## Table of electron affinity and band gap for sheets that contain oxygen

For 13 sheets that contain oxygen, electron affinity and band gap were calculated with HSE06@PBE using GPAW 26.7.0 and are tabulated below. All calculations used structures relaxed earlier with PBE+D3(BJ).

| crystal | form | electron affinity (eV) | band gap (eV) |
|---|---|---|---|
| CaH2O2 | 4 layers | 0.9 | 5.33 |
| ZrP2H2O6 | 2 layers | 1.5 | 6.40 |
| CaCdH4O4 | 3 layers | 1.6 | 4.33 |
| YIO | single layer | 2.2 | 4.68 |
| Si2CO2 | single layer | 4.0 | 3.95 |
| AsPO4 | 2 layers | 4.1 | 5.93 |
| BiIO | 3 layers | 4.5 | 2.31 |
| BiClO | 3 layers | 4.6 | 3.64 |
| InBrO | 2 layers | 4.7 | 3.27 |
| PtO2 | parallel, O over a deeper O | 5.1 | 3.00 |
| AgNO2 | 3 layers | 5.4 | 2.12 |
| Ge2CO2 | single layer | 5.4 | 3.05 |
| SnO2 | 3 layers | 6.0 | 3.61 |

Of all entries, SnO2 has the largest electron affinity and CaH2O2 the smallest electron affinity, at 6.0 eV and 0.9 eV. A larger electron affinity tends to go with a smaller band gap, with some exceptions. Compared with BiIO, SnO2 has the larger electron affinity (6.0 eV against 4.5 eV), yet its band gap of 3.61 eV is larger than the 2.31 eV of BiIO. The mean electron affinity is 1.3 eV among the 3 crystals that contain hydrogen and 4.6 eV among the others.